Below are minimum direct gaps for 6 crystals that contain germanium. They come from calculations with rSCAN, carried out in GPAW 26.7.0. All structures had first been relaxed using HSE06. The mean atomic mass is not a calculated result. It follows directly from the formula.

```
crystal      structure  mean atomic mass (u)  minimum direct gap (eV)
GeO2            rutile                 34.88                     2.44
Ba2ZrGeO6       P4/mmm                 53.45                     2.59
Ba2GeO4         I4/mmm                 58.76                     3.50
Ti4PdPt3Ge4      P-43m                 97.80                     1.04
Zr4PdPt3Ge4      P-43m                112.26                     1.07
Hf4PdPt3Ge4      P-43m                141.34                     0.98
```

There is a tendency for the minimum direct gap to go down as the mean atomic mass goes up, with some exceptions. Ba2GeO4 and GeO2 go against this tendency. Ba2GeO4 has the higher mean atomic mass (58.76 u against 34.88 u), yet its minimum direct gap is larger (3.50 eV against 2.44 eV).